# How crystals that contain sulfur compare in effective hole mass and band gap

Each of the 9 crystals that contain sulfur in this table has its effective hole mass and band gap from a PBE calculation run in FLEUR. These calculations start from structures that had already been relaxed with LDA.

```
crystal      structure  hole mass (mₑ)  band gap (eV)
FeRuS4            P2/m            0.84          0.749
SrCaS2            R-3m            0.49          2.255
Mg5SeS4         I4/mmm            0.48          2.622
Zr2SN2        P6_3/mmc            0.47          0.606
NbIrS           Pmn2_1            0.44          0.398
ZrTiSn2S2O4       I4mm            0.36          0.483
CdZnS2           P-4m2            0.34          1.598
MgHgS2             R3m            0.30          0.853
Ga2CS              R3m            0.30          0.848
```

No clear link between band gap and effective hole mass emerges from these rows.